## Calculated surface energy and mean nearest-neighbour distance for films with (010) faces

This page collects the surface energy and mean nearest-neighbour distance of 9 films with (010) faces, as calculated with MACE-MPA-0 in MACE.

<table>
<tr><th>crystal</th><th>crystal structure</th><th>film</th><th>surface energy (J/m²)</th><th>mean nearest-neighbour distance (Å)</th></tr>
<tr><td>TiVO4(010)</td><td>Cmmm</td><td>9.8 Å</td><td>0.4</td><td>1.90</td></tr>
<tr><td>Zn3CdO4(010)</td><td>Cm</td><td>5.0 Å</td><td>0.8</td><td>1.96</td></tr>
<tr><td>Hf3TiO8(010)</td><td>Immm</td><td>10.0 Å</td><td>0.9</td><td>1.98</td></tr>
<tr><td>Sc2AlInN4(010)</td><td>Cm</td><td>4.7 Å</td><td>1.9</td><td>2.01</td></tr>
<tr><td>MnP4(010)</td><td>P-1</td><td>21.4 Å</td><td>0.8</td><td>2.20</td></tr>
<tr><td>NiPtSiGe(010)</td><td>P2_1/m</td><td>7.1 Å</td><td>1.3</td><td>2.35</td></tr>
<tr><td>NbW4(010)</td><td>Fmmm</td><td>9.0 Å</td><td>3.1</td><td>2.73</td></tr>
<tr><td>TiTa(010)</td><td>Cmmm</td><td>13.9 Å</td><td>1.8</td><td>2.76</td></tr>
<tr><td>Hg(010)</td><td>bcc</td><td>8.5 Å</td><td>0.1</td><td>3.38</td></tr>
</table>

In this set, TiVO4(010) has the smallest mean nearest-neighbour distance, at 1.90 Å, and Hg(010) the largest mean nearest-neighbour distance, at 3.38 Å. The table shows no clear relationship between the mean nearest-neighbour distance and the surface energy. The mean nearest-neighbour distance of NbW4(010) and of TiTa(010) is nearly identical, at 2.73 Å and 2.76 Å, yet the surface energy is 3.1 J/m² for NbW4(010) and 1.8 J/m² for TiTa(010).